Gathered in the table are 7 point defects in crystals that contain phosphorus, together with their maximum atomic spin moment and maximum gap near the Fermi level as calculated with the unnamed plane-wave code using r2SCAN. The geometries entering these calculations stem from an earlier relaxation with PBEsol.

<table>
<tr><th>crystal</th><th>crystal structure</th><th>defect</th><th>max. spin moment of an atom (μB)</th><th>max. gap near the Fermi level (eV)</th></tr>
<tr><td>RuP4</td><td>P-1</td><td>P vacancy (site 2 of 6), cell of 29 atoms</td><td>0.135</td><td>0.201</td></tr>
<tr><td>GaIn3P4</td><td>Amm2</td><td>Fe-doped, cell of 32 atoms</td><td>3.400</td><td>0.235</td></tr>
<tr><td>AlGa2SbP2</td><td>Imm2</td><td>Pb-doped, −2.25% biaxial strain in the (001) plane, cell of 30 atoms</td><td>0.079</td><td>0.375</td></tr>
<tr><td>CaFeP2O7</td><td>P-1</td><td>O interstitial, cell of 45 atoms</td><td>3.723</td><td>0.735</td></tr>
<tr><td>AlGaInP3</td><td>C2</td><td>In vacancy (site 2 of 2), cell of 35 atoms</td><td>0.197</td><td>1.511</td></tr>
<tr><td>AlPO4</td><td>I-4</td><td>P vacancy, −1.5% biaxial strain in the (001) plane, cell of 47 atoms</td><td>1.065</td><td>3.073</td></tr>
<tr><td>Na4TiP2O9</td><td>Cmme</td><td>Cd-doped, cell of 32 atoms</td><td>0.366</td><td>3.478</td></tr>
</table>

- The largest maximum atomic spin moment in the set belongs to the O interstitial in CaFeP2O7 (3.723 μB), and the smallest to Pb-doped AlGa2SbP2 (0.079 μB).
- No consistent connection between the maximum atomic spin moment and the maximum gap near the Fermi level emerges from these data.
- Averaged over the 3 crystals that contain aluminium, the maximum atomic spin moment is 0.447 μB, while the other crystals average 1.906 μB.